Below are minimum direct gaps of 12 crystals of space group Fm-3m. The values come from HSE06@PBE calculations run in GPAW. All structures were relaxed with r2SCAN before these calculations. Atomic masses were taken from the formulas. They are not calculation output.

| crystal | mean atomic mass (u) | minimum direct gap (eV) |
|---|---|---|
| Na3InF6 | 29.8 | 7.0 |
| Rb2SiF6 | 34.8 | 9.6 |
| Li3Sb | 35.6 | 3.1 |
| Li2PtCl6 | 46.9 | 2.9 |
| Ca2ZrPbO6 | 47.5 | 4.5 |
| Rb2SnCl6 | 55.8 | 3.9 |
| Ba2BiSbO6 | 70.1 | 4.0 |
| AlPb2BiO6 | 74.6 | 1.7 |
| Rb2TeBr6 | 86.4 | 2.9 |
| Cs2RbAsBr6 | 90.6 | 3.7 |
| Tl3BiCl6 | 103.5 | 2.4 |
| Na2PtI6 | 111.4 | 0.9 |

Minimum direct gap is largest for Rb2SiF6, at 9.6 eV, and smallest for Na2PtI6, at 0.9 eV. Minimum direct gap and mean atomic mass tend to move in opposite directions: where minimum direct gap is larger, mean atomic mass is usually lower. Ba2BiSbO6 and Li3Sb break the pattern. Minimum direct gap: 4.0 eV for Ba2BiSbO6, 3.1 eV for Li3Sb. Mean atomic mass: 70.1 u for Ba2BiSbO6, 35.6 u for Li3Sb, so the mean atomic mass of Ba2BiSbO6 is higher.